# Computed densities of states near the Fermi level of crystals of space group P3m1

This table covers 11 crystals of space group P3m1. The columns give densities of states near the Fermi level, calculated with LDA using Elk 10.4.9. Structure relaxation was done separately, with PBE+D3(BJ). The mean atomic mass comes directly from the formula, not from the calculations.

```
crystal	DOS within 0.2 eV of the Fermi level (states/eV per atom)	mean atomic mass (u)
NbSbI	0.9	114
Nb2SeS3	0.9	60
ZrHfNbS6	0.3	62
GeSeS	0.2	61
TaWSe3S	0.4	106
PdTeSe	0.5	104
NbSbCl	0.5	83
HfPtSe3S	0.1	107
HfTaSnS6	0.3	75
NbPt2Te5Se	0.6	133
Nb2Se3S	0.9	76
```

Knowing the mean atomic mass of a crystal here says little about its density of states near the Fermi level. The 6 crystals that contain niobium have a mean density of states near the Fermi level of 0.7 states/eV per atom. The others average 0.3 states/eV per atom.